# Computed values for point defects in crystals that contain iridium: density of states near the Fermi level, defect formation energy and maximum shift of a host atom

This table gives 13 point defects in crystals that contain iridium and their density of states near the Fermi level, defect formation energy and maximum shift of a host atom. All values come from PBE calculations run in VASP.

| crystal | crystal structure | defect | DOS within 0.4 eV of the Fermi level (states/eV per atom) | defect formation energy (eV) | max. shift of a host atom (Å) |
|---|---|---|---|---|---|
| Ir | fcc | Ir vacancy, cell of 26 atoms | 1.06 | 2.10 | 0.0 |
| Ti3Ir | Pm-3n | Ir-on-Ti antisite, cell of 32 atoms | 1.22 | -2.22 | 0.0 |
| CoIr | R-3m | Ir vacancy, −1.5% biaxial strain in the (0001) plane, cell of 31 atoms | 1.43 | 1.75 | 0.1 |
| SrIr2 | cubic Laves | H interstitial, cell of 25 atoms | 0.91 | -0.05 | 0.1 |
| LaIn5Ir | P4/mmm | La vacancy, cell of 27 atoms | 0.43 | 2.84 | 0.1 |
| Ag2AuIr | Pmm2 | Ir vacancy, cell of 31 atoms | 0.66 | -0.12 | 0.2 |
| TiIr2RuO8 | Cmm2 | Ir vacancy (site 2 of 2), cell of 23 atoms | 0.58 | 2.55 | 0.3 |
| PtIrSi2 | P2_1/m | Ir interstitial, cell of 33 atoms | 0.24 | 2.39 | 0.3 |
| SrIrO3 | Cmcm | Ir vacancy, cell of 29 atoms | 0.68 | 2.15 | 0.5 |
| ZnIr2Si2 | P-3m1 | Ir vacancy, cell of 29 atoms | 0.35 | 1.62 | 0.7 |
| Ir2RuWO8 | Cmmm | O interstitial, cell of 25 atoms | 0.40 | 2.97 | 0.7 |
| IrO2 | rutile | C interstitial, cell of 25 atoms | 0.49 | 3.86 | 1.2 |
| CuIr2S4 | spinel | C interstitial, cell of 29 atoms | 0.27 | 2.83 | 1.4 |

Most crystals with a higher density of states near the Fermi level show a smaller maximum shift of a host atom. Compare the C interstitial in IrO2 and the Ir interstitial in PtIrSi2. The density of states near the Fermi level is 0.49 states/eV per atom for the C interstitial in IrO2 and 0.24 states/eV per atom for the Ir interstitial in PtIrSi2. The maximum shift of a host atom is 1.2 Å for the C interstitial in IrO2 and 0.3 Å for the Ir interstitial in PtIrSi2. So the C interstitial in IrO2 has the higher density of states near the Fermi level but the larger maximum shift of a host atom. The Ir vacancy in SrIrO3 is another exception. Its density of states near the Fermi level of 0.68 states/eV per atom is higher than that of the La vacancy in LaIn5Ir (0.43 states/eV per atom), yet its maximum shift of a host atom of 0.5 Å is larger than the 0.1 Å of the La vacancy in LaIn5Ir. The density of states near the Fermi level ranges from 0.24 states/eV per atom for the Ir interstitial in PtIrSi2 to 1.43 states/eV per atom for the Ir vacancy in CoIr. Each defect is neutral. Its energy is given for atoms exchanged with the pure elements.